For this exercise, 9 crystals of space group I-4m2 that contain selenium were calculated with PET-OMat-S+D3(BJ) in UPET, and the table gives their lattice parameter a and density.

| crystal | a (Å) | density (g/cm³) |
|---|---|---|
| Be2Cd3Se4S | 3.9093 | 5.165 |
| Zn4CdSe5 | 4.0537 | 5.367 |
| Zn5TeSe4 | 4.0705 | 5.388 |
| LaAlSe3 | 4.1233 | 4.586 |
| MgCd2Se3 | 4.2908 | 4.856 |
| Cd5TeSe4 | 4.3920 | 5.595 |
| Hg5TeSe4 | 4.4287 | 7.843 |
| Cd3TeSe2 | 4.4302 | 5.629 |
| ZrHfSe4 | 5.2879 | 6.421 |

As a rule, the density and the lattice parameter a rise together here, although the rule need not hold for every pair. Not every pair follows this. Although Be2Cd3Se4S has a higher density than LaAlSe3 (5.165 g/cm³ against 4.586 g/cm³), its lattice parameter a is smaller (3.9093 Å against 4.1233 Å). In this set, no crystal has a density above that of Hg5TeSe4 (7.843 g/cm³), and none has one below that of LaAlSe3 (4.586 g/cm³).